This table gathers calculated values of maximum gap near the Fermi level and maximum atomic spin moment for 9 point defects in crystals that contain nitrogen. The calculations used PW91 and were run in GPAW 26.7.0. Structural relaxation was done separately, with PBE.

```
crystal     crystal structure                                      defect  max. gap near the Fermi level (eV)  max. spin moment of an atom (μB)
Zr2BrN2Cl                   –            V-doped, sheet, cell of 24 atoms                                1.22                               0.8
SiGe5N8                    Pm  Ge vacancy (site 1 of 5), cell of 27 atoms                                1.44                               0.4
Si4GeSnN8                  Pm  Si vacancy (site 4 of 4), cell of 27 atoms                                1.36                               0.4
Ga3AlN4                    Cm  Ga vacancy (site 3 of 6), cell of 31 atoms                                0.95                               0.3
Al3Ga2InN6                 Cm  Ga vacancy (site 2 of 2), cell of 35 atoms                                1.36                               0.2
AlGa2N3                P6_3mc                  Pb-doped, cell of 36 atoms                                1.18                               0.1
GaAlN2                 Pmc2_1   N vacancy (site 1 of 2), cell of 31 atoms                                2.19                               0.1
Al3GaB2N6                  Cm           Al interstitial, cell of 37 atoms                                1.13                               0.1
Si3N4                   I-43d                  In-doped, cell of 28 atoms                                3.64                               0.0
```

At the two ends of the maximum atomic spin moment range sit V-doped Zr2BrN2Cl, with 0.8 μB, and In-doped Si3N4, with 0.0 μB. We find no clear connection between the maximum gap near the Fermi level and the maximum atomic spin moment in this set. The mean maximum atomic spin moment comes to 0.2 μB across the 5 crystals that contain gallium, and to 0.4 μB across the others.